The following table reports calculated mean nearest-neighbour distance, density of states at the Fermi level and formation energy for 7 crystals that contain lanthanum, obtained with PBE in the unnamed plane-wave code. Unlike the other columns, the mean atomic mass does not result from the calculations and is obtained from the formula alone.

| crystal | mean nearest-neighbour distance (Å) | DOS at the Fermi level (states/eV per atom) | formation energy (eV/atom) | mean atomic mass (u) |
|---|---|---|---|---|
| LaB5C (P4mm) | 1.808 | 0.208 | -0.33 | 29 |
| La2AlFeO6 (P4/mmm) | 2.064 | 0.263 | -2.79 | 46 |
| La2AlRuO6 (P4/mmm) | 2.080 | 0.291 | -2.60 | 50 |
| La2ScTiO6 (I4/m) | 2.117 | 0.469 | -3.31 | 47 |
| La2TiAlS6 (P4/mmm) | 2.529 | 0.476 | -1.50 | 55 |
| LaTiO3 (I4/mcm) | 2.113 | 0.506 | -3.19 | 47 |
| La2TiAlSe6 (P4/mmm) | 2.670 | 0.542 | -1.21 | 83 |

Among the crystals considered, La2TiAlSe6 has the highest density of states at the Fermi level (0.542 states/eV per atom), whereas LaB5C has the lowest density of states at the Fermi level (0.208 states/eV per atom). The mean nearest-neighbour distance and the density of states at the Fermi level are positively correlated: where the mean nearest-neighbour distance is larger, the density of states at the Fermi level is usually higher too. This trend is not without exceptions. La2ScTiO6 has a larger mean nearest-neighbour distance than LaTiO3 (2.117 Å against 2.113 Å), yet its density of states at the Fermi level is lower (0.469 states/eV per atom against 0.506 states/eV per atom).